Project table of crystals that contain germanium with elastic constant C12 and band gap

This table holds the elastic constant C12 and band gap for 17 crystals that contain germanium. None of it is measured: the numbers were computed with rVV10, using the unnamed code.

```
crystal              C12 (GPa)  band gap (eV)
GePbC2 (P-6m2)          118.80           0.00
GeBi2Te4 (R-3m)          17.89           0.50
Ga2GeBi2Te7 (P-3m1)      39.73           0.00
Ge4TeSe3 (R-3m)          25.95           0.00
ScGeSnSbSe5 (P3m1)       28.09           0.51
CdGeS2 (P4/mmm)          54.77           0.00
AlGeTe3 (P-31m)          26.62           0.65
InGe2SbS5 (P3m1)         45.15           0.77
ScGeSnSbTe5 (P3m1)       21.51           0.48
Ge4Se3S (R3m)            27.12           0.44
In2Ge2S5 (P-3m1)         40.01           0.00
CuGeO2 (P4/nmm)          84.67           0.00
GeSn3I8 (R-3m)           12.39           1.55
ScGe2SbTe5 (P3m1)        22.44           0.42
GeI2 (R-3m)              13.43           1.86
GeSnSb4Te8 (R-3m)        18.51           0.19
Ge3SnI8 (R-3m)           13.03           1.68
```

If you sort by band gap, you will see the elastic constant C12 fall as the band gap rises for most of the crystals, though not for every one. Take InGe2SbS5 (band gap 0.77 eV, elastic constant C12 45.15 GPa) and GeSnSb4Te8 (band gap 0.19 eV, elastic constant C12 18.51 GPa). The first has the larger band gap, but its elastic constant C12 is higher, which goes against the trend. If we take only the 3 crystals that contain iodine, the elastic constant C12 averages 12.95 GPa. Over the remaining crystals it averages 40.80 GPa.

A calculation like this cannot show whether each crystal can be made, and a few of them are known only on paper.